## Calculated formation energies of crystals of space group Pmm2

We calculated the formation energies of 16 crystals of space group Pmm2. The method was PBE+D3(BJ), and the runs were done in CP2K. The mean atomic mass needs no calculation of this kind. You can read it off the formula.

```
crystal       mean atomic mass (u)  formation energy (eV/atom)
CdHgTeSe                     129.9                     -0.2780
AgAuICl                      116.8                     -0.2006
AlInBiAs                     106.4                     -0.0461
GaInSbAs                      95.3                     -0.1281
GaInSbN                       80.1                      0.0811
Si2Ge3Sn3                     78.8                      0.1238
CaZnAsI                       76.8                     -0.7325
AlGaSbAs                      73.3                     -0.2091
Al2In2SbAs2P                  73.3                     -0.2350
Al4Sb3P                       63.0                     -0.1975
MgSn5O6                       59.5                     -1.3487
Al4As3P                       45.5                     -0.4628
Ca12Si3GeO4                   35.1                     -1.5494
CaS3                          34.1                     -1.0169
CaO3                          22.0                     -1.0020
B8AsPN6                       17.3                     -0.3853
```

Si2Ge3Sn3 has the highest formation energy here, 0.1238 eV/atom. Ca12Si3GeO4 has the lowest, -1.5494 eV/atom. Now compare the mean atomic mass with the formation energy. Crystals whose mean atomic mass is higher mostly have a higher formation energy too. This is a tendency, not a strict rule. Not every pair follows this. For CdHgTeSe, the mean atomic mass is 129.9 u, above the 78.8 u of Si2Ge3Sn3. But the formation energy of CdHgTeSe is -0.2780 eV/atom, which is lower than the 0.1238 eV/atom of Si2Ge3Sn3. One more exception involves MgSn5O6 and B8AsPN6. On mean atomic mass, MgSn5O6 is ahead with the higher value: 59.5 u against 17.3 u. On formation energy, though, MgSn5O6 comes out lower: -1.3487 eV/atom against -0.3853 eV/atom. Now split the table. 3 crystals contain oxygen. Their mean formation energy is -1.3000 eV/atom. The others average -0.2836 eV/atom. Calculations like these do not tell us whether all of these crystals can be made. Some of them exist only on paper.